# Computed densities of crystals of four elements

Listed here are 7 crystals of four elements together with their densities. The calculations used PBE as implemented in VASP. The mean atomic mass is not a calculated result. It follows from the formula.

| crystal | structure | density (g/cm³) | mean atomic mass (u) |
|---|---|---|---|
| Al2Ga2P3N | C2 | 3.48 | 37.5 |
| Mg3Zn2CdO6 | Pm | 4.39 | 34.3 |
| SrCaTi2O6 | Cmcm | 4.47 | 31.9 |
| Sr2ZrTiO6 | P4/mcc | 5.15 | 41.0 |
| ZrVSnC | Pmm2 | 5.96 | 68.2 |
| LiTa2CuO6 | R3 | 7.91 | 52.8 |
| Zr2Nb2WC5 | R-3m | 8.65 | 61.2 |

Density ranges from 3.48 g/cm³ for Al2Ga2P3N up to 8.65 g/cm³ for Zr2Nb2WC5. On the whole, mean atomic mass follows density: where the density is higher, the mean atomic mass tends to be higher. SrCaTi2O6 and Al2Ga2P3N go against this: SrCaTi2O6 has the higher density of the two (4.47 g/cm³ against 3.48 g/cm³), yet its mean atomic mass is lower, 31.9 u against 37.5 u. Al2Ga2P3N has heavier atoms than SrCaTi2O6, yet it is less dense because they take up more room, with a volume per atom of 17.94 Å³ against 11.86 Å³. Density is mean atomic mass over volume per atom, so the extra volume outweighs the extra mass.